Calculated Young's modulus and volume per atom across crystals of two elements

The table below lists Young's modulus and volume per atom for 11 crystals of two elements, all calculated with PBE in the unnamed code.

| crystal | Young's modulus (GPa) | volume per atom (Å³) |
|---|---|---|
| TlI (rock salt) | 15.55 | 45.2 |
| SnSe2 (Fd-3m) | 47.19 | 28.2 |
| Cr2F5 (C2/c) | 70.29 | 13.4 |
| ZnO (zinc blende) | 111.15 | 12.3 |
| SnO2 (fluorite) | 146.83 | 11.3 |
| Ge3N4 (P6_3/m) | 205.61 | 12.7 |
| InN (rock salt) | 237.29 | 13.0 |
| MoO3 (P6/mmm) | 252.31 | 15.2 |
| FeS2 (Pa-3) | 317.57 | 13.1 |
| SiC (P-6m2) | 371.75 | 11.1 |
| NbN (I4_1md) | 557.99 | 11.0 |

- The Young's modulus and the volume per atom tend to move in opposite directions: where the Young's modulus is higher, the volume per atom is mostly smaller.
- Look at MoO3 and ZnO to see that the rule is not strict: MoO3 has a higher Young's modulus (252.31 GPa against 111.15 GPa), but a larger volume per atom (15.2 Å³ against 12.3 Å³).
- At one end of the volume per atom range we find TlI with 45.2 Å³, and at the other end NbN with 11.0 Å³.